## Calculated distance to the site's neighbours and change in volume per atom for point defects in crystals that contain tin

We consider 10 point defects in crystals that contain tin. Their distance to the site's neighbours and change in volume per atom were calculated with GPAW 26.7.0 at the PBE+D3(BJ) level and are listed below.

\begin{tabular}{lrrrr}
\hline
crystal & crystal structure & defect & mean distance to neighbours (Å) & change in volume (\%) \\
\hline
Sn3Se4S2 & P3m1 & 6.25\% Bi & 2.86 & 1.80 \\
ZrHfSnSe6 & P3m1 & Sb-doped, cell of 36 atoms & 2.94 & 0.58 \\
ZrSnTe4 & P-3m1 & Sb-doped, cell of 24 atoms & 2.96 & -0.12 \\
TiSnTeS3 & P3m1 & 16.7\% P, −0.5\% biaxial strain in the (0001) plane & 2.65 & -0.13 \\
TaSnSe4 & P-3m1 & 16.7\% Nb & 2.64 & -0.22 \\
ZrSnSe2S2 & P3m1 & Nb-doped, cell of 24 atoms & 2.55 & -0.25 \\
NbSn2S6 & P-3m1 & 25\% In & 2.59 & -0.60 \\
TiSnS4 & P-3m1 & P-doped, −1.2\% biaxial strain in the (0001) plane, cell of 24 atoms & 2.46 & -2.30 \\
GeSn3Se8 & P-3m1 & V-doped, cell of 36 atoms & 2.51 & -2.64 \\
BaSnF4 & P4/nmm & Sb-doped, cell of 24 atoms & 2.16 & -2.96 \\
\hline
\end{tabular}

In general, a larger change in volume per atom goes together with a larger distance to the site's neighbours. Sn3Se4S2 with 6.25% Bi and Sb-doped ZrSnTe4 form an exception: with change in volume per atom values of 1.80 % and -0.12 %, the distance to the site's neighbours of Sn3Se4S2 with 6.25% Bi (2.86 Å) is smaller than that of Sb-doped ZrSnTe4 (2.96 Å). The largest change in volume per atom is found for Sn3Se4S2 with 6.25% Bi and the smallest for Sb-doped BaSnF4.